Results for crystals that contain tin: band gap and volume per atom

Using VASP 6.6.1 with SCAN, I calculated the band gap and volume per atom of 10 crystals that contain tin, and these are the values.

```json
[
  {"crystal": "HfSnO4 (P-4m2)", "band gap (eV)": 2.578, "volume per atom (Å³)": 11.191},
  {"crystal": "SiSnC2 (P-4m2)", "band gap (eV)": 1.384, "volume per atom (Å³)": 12.928},
  {"crystal": "HfGeSn4N8 (Pm)", "band gap (eV)": 0.873, "volume per atom (Å³)": 15.933},
  {"crystal": "Sc4Au4Ge3Sn (P-43m)", "band gap (eV)": 0.477, "volume per atom (Å³)": 20.385},
  {"crystal": "CsSnI2Br (P4/mmm)", "band gap (eV)": 0.373, "volume per atom (Å³)": 45.134},
  {"crystal": "SiGeSn (P3m1)", "band gap (eV)": 0.000, "volume per atom (Å³)": 25.739},
  {"crystal": "GeSnPb6 (P-42m)", "band gap (eV)": 0.000, "volume per atom (Å³)": 37.751},
  {"crystal": "Si2Ge5Sn (P3m1)", "band gap (eV)": 0.000, "volume per atom (Å³)": 23.461},
  {"crystal": "SnTe (rock salt)", "band gap (eV)": 0.000, "volume per atom (Å³)": 31.856},
  {"crystal": "Li2AuSn (F-43m)", "band gap (eV)": 0.000, "volume per atom (Å³)": 16.368}
]
```

Crystals with a larger band gap mostly have a smaller volume per atom. CsSnI2Br and SiGeSn go against this. CsSnI2Br has the larger band gap of the two (0.373 eV against 0.000 eV), but its volume per atom of 45.134 Å³ is larger than the 25.739 Å³ of SiGeSn.